# Table of maximum zone-centre phonon frequency without LO shift and lattice parameter a for crystals of space group P4/nmm that contain silver

This table holds calculated maximum zone-centre phonon frequency without LO shift and lattice parameter a for 11 crystals of space group P4/nmm that contain silver. The method is PET-OMAD-S, the program UPET 0.3.1.

```json
[
  {"crystal": "LaAgPb2", "max. phonon at Γ, no LO shift (cm⁻¹)": 125.0, "a (Å)": 4.6610},
  {"crystal": "NaAgTe", "max. phonon at Γ, no LO shift (cm⁻¹)": 145.1, "a (Å)": 4.4937},
  {"crystal": "LaAgSb2", "max. phonon at Γ, no LO shift (cm⁻¹)": 151.2, "a (Å)": 4.4316},
  {"crystal": "YAgSb2", "max. phonon at Γ, no LO shift (cm⁻¹)": 165.5, "a (Å)": 4.2893},
  {"crystal": "TaAg", "max. phonon at Γ, no LO shift (cm⁻¹)": 165.8, "a (Å)": 3.3585},
  {"crystal": "CuAgSe", "max. phonon at Γ, no LO shift (cm⁻¹)": 188.2, "a (Å)": 4.0532},
  {"crystal": "CaAgTeF", "max. phonon at Γ, no LO shift (cm⁻¹)": 261.9, "a (Å)": 4.1125},
  {"crystal": "HfAgSi2", "max. phonon at Γ, no LO shift (cm⁻¹)": 315.9, "a (Å)": 3.7529},
  {"crystal": "TiAgSi2", "max. phonon at Γ, no LO shift (cm⁻¹)": 320.0, "a (Å)": 3.6747},
  {"crystal": "LiAl2Ag2", "max. phonon at Γ, no LO shift (cm⁻¹)": 322.8, "a (Å)": 3.9170},
  {"crystal": "NbAgSi2", "max. phonon at Γ, no LO shift (cm⁻¹)": 336.5, "a (Å)": 3.6498}
]
```

The maximum zone-centre phonon frequency without LO shift ranges from 125.0 cm⁻¹ for LaAgPb2 to 336.5 cm⁻¹ for NbAgSi2. The maximum zone-centre phonon frequency without LO shift mostly falls as the lattice parameter a rises: a larger lattice parameter a tends to mean a lower maximum zone-centre phonon frequency without LO shift. LiAl2Ag2 and TaAg run against this: LiAl2Ag2 has the larger lattice parameter a (3.9170 Å against 3.3585 Å), yet its maximum zone-centre phonon frequency without LO shift is higher (322.8 cm⁻¹ against 165.8 cm⁻¹). The 3 crystals that contain silicon have a mean maximum zone-centre phonon frequency without LO shift of 324.1 cm⁻¹, the others one of 190.7 cm⁻¹.